Minimum optical phonon frequency, maximum zone-centre phonon frequency without LO shift and volume per atom across crystals of space group F-43m that contain oxygen

The table lists the minimum optical phonon frequency, maximum zone-centre phonon frequency without LO shift and volume per atom of 11 crystals of space group F-43m that contain oxygen, calculated with MACE-MPA-0 in MACE 0.3.16.

```
crystal     min. optical phonon at Γ (cm⁻¹)  max. phonon at Γ, no LO shift (cm⁻¹)  volume per atom (Å³)
TiNi4GeO8                            143.97                                   730                10.524
TiNi4SnO8                            120.99                                   648                11.036
BaSrTiRuO6                            79.39                                   719                12.854
BaSrHfRuO6                           -37.98                                   755                13.730
SrCaScGeO6                          -141.53                                   742                12.571
BeSO4                               -160.62                                  1146                15.007
K2MgGeO4                            -168.38                                   868                18.934
K2ZrZnO4                            -171.10                                   882                22.777
K2ZrNiO4                            -180.47                                   909                22.072
SrCaTaFeO6                          -188.47                                   781                12.801
CaFePbBiO6                          -212.83                                   643                13.771
```

A higher maximum zone-centre phonon frequency without LO shift is, for the most part, accompanied by a larger volume per atom. SrCaScGeO6 and CaFePbBiO6 run against this tendency. The maximum zone-centre phonon frequency without LO shift of SrCaScGeO6 is higher (742 cm⁻¹ against 643 cm⁻¹), yet its volume per atom is smaller (12.571 Å³ against 13.771 Å³).

The phonon frequencies are tabulated with imaginary values shown as negative numbers. Any negative entry therefore signals that the structure, as given, is not stable. Not all of the crystals considered here are necessarily obtainable, as calculations of this kind cannot show this. Some exist only as computed structures.